I ran PBEsol calculations in GPAW 26.7.0 for 11 films with (10-10) faces that contain carbon, and the table collects the resulting ionisation energy, surface energy and electron affinity.

\begin{tabular}{lrrrrr}
\hline
crystal & crystal structure & film & ionisation energy (eV) & surface energy (J/m²) & electron affinity (eV) \\
\hline
ScNbC2(10-10) & R-3m & 3.7 Å & 3.58 & 2.9 & 3.4 \\
SiC(10-10) & NiAs type & 4.9 Å & 5.85 & 2.9 & 5.8 \\
HfC(10-10) & P6\_3mc & 9.8 Å & 3.44 & 2.2 & 3.4 \\
TaSiC2(10-10) & P6\_3mc & 5.5 Å & 5.18 & 1.9 & 5.0 \\
NbSiC2(10-10) & P6\_3mc & 5.5 Å & 5.13 & 1.8 & 5.0 \\
VAlC2(10-10) & P6\_3mc & 5.7 Å & 5.22 & 1.7 & 4.8 \\
Al6SeC3S2(10-10) & P31m & 5.2 Å & 4.56 & 1.3 & 3.8 \\
Ga2InTl3C3(10-10) & P-62m & 5.3 Å & 3.67 & 1.1 & 3.6 \\
ZrSiC2(10-10) & P6\_3mc & 14.2 Å & 3.24 & 1.1 & 3.0 \\
SiGe5C6(10-10) & P31m & 9.5 Å & 4.59 & 1.0 & 4.2 \\
BaP2C(10-10) & R-3m & 6.0 Å & 3.67 & 0.1 & 3.5 \\
\hline
\end{tabular}

- The electron affinity is largest for SiC(10-10), with 5.8 eV, and smallest for ZrSiC2(10-10), with 3.0 eV.
- If you compare ionisation energies and electron affinities, the crystals with the higher ionisation energies mostly also have the larger electron affinities.
- An example that does not fit is VAlC2(10-10) against NbSiC2(10-10): 5.22 eV against 5.13 eV in ionisation energy, but 4.8 eV against 5.0 eV in electron affinity, so the electron affinity of VAlC2(10-10) is smaller.
- The mean electron affinity is 4.6 eV for the 5 crystals that contain silicon and 3.8 eV for all the others.